# Crystals of space group Pbam: formation energy, maximum atomic spin moment and band gap on the k-point mesh

Below are PBE+U values of formation energy, maximum atomic spin moment and band gap on the k-point mesh for 14 crystals of space group Pbam, obtained with VASP. Zero stands for any gap under 0.1 eV.

```
crystal      formation energy (eV/atom)  max. spin moment of an atom (μB)  gap on the k-point mesh (eV)
Y2Cr2Al2O9                        -3.20                               2.9                           3.0
Mn2Al2Bi2O9                       -2.37                               3.8                           1.4
Y2Ga2Ni2O9                        -2.32                               1.6                           0.2
V2In2Sb2O9                        -2.05                               1.9                           1.6
Cr2Ga2In2O9                       -2.05                               2.9                           0.0
MnHg2F4                           -2.04                               4.7                           1.6
Cr4Sb2O9                          -2.02                               3.1                           0.4
Al2Fe2Co2O9                       -1.95                               4.2                           1.4
Ga2In2Ni2O9                       -1.50                               1.5                           0.0
MnPtPbO4                          -1.39                               4.6                           1.0
Gd2Pd3Pb2                         -0.53                               6.9                           0.0
Gd5In4Co2                         -0.40                               7.1                           0.0
GdWC4                              0.39                               7.0                           0.0
GdRuC4                             0.55                               6.9                           0.0
```

Extremes of formation energy: GdRuC4 at 0.55 eV/atom and Y2Cr2Al2O9 at -3.20 eV/atom. Crystals with a larger maximum atomic spin moment mostly have a higher formation energy as well. The trend does not hold for Mn2Al2Bi2O9 and Ga2In2Ni2O9: with a larger maximum atomic spin moment (3.8 μB against 1.5 μB), Mn2Al2Bi2O9 has a lower formation energy (-2.37 eV/atom against -1.50 eV/atom).